The following 12 crystals that contain oxygen are shown with minimum direct gap and formation energy. The calculations used LDA and were run in VASP 6.6.1.

\begin{tabular}{lrr}
\hline
crystal & minimum direct gap (eV) & formation energy (eV/atom) \\
\hline
LaTaO4 (Cmc2\_1) & 3.28 & -3.625 \\
HfSiGePbO8 (P-1) & 1.39 & -2.459 \\
ThO2 (rutile) & 4.11 & -4.058 \\
CdSnO2 (P4mm) & 0.94 & -1.247 \\
Ba4Zr3HfO12 (Im-3m) & 3.27 & -3.721 \\
Bi4TeSO4 (Cmmm) & 1.18 & -1.188 \\
Sr3Ca2O5 (C2/m) & 3.25 & -3.200 \\
Zr3HfO8 (P-4m2) & 4.09 & -3.904 \\
Zr2HfPb3O9 (Cmmm) & 2.36 & -2.820 \\
YAlO3 (P6\_3/mmc) & 4.10 & -3.683 \\
WBi2O6 (Aea2) & 1.70 & -2.060 \\
MgWO4 (P2/c) & 3.31 & -2.797 \\
\hline
\end{tabular}

ThO2 has the largest minimum direct gap in the table, 4.11 eV. CdSnO2 has the smallest minimum direct gap, 0.94 eV. Most pairs of crystals follow one pattern. The one with the higher formation energy has the smaller minimum direct gap. One exception is MgWO4 against Ba4Zr3HfO12. MgWO4 has the higher formation energy (−2.797 eV/atom against −3.721 eV/atom), but its minimum direct gap is larger: 3.31 eV against 3.27 eV.

Such calculations leave open whether the crystals can be made. Some of them have not gone beyond paper.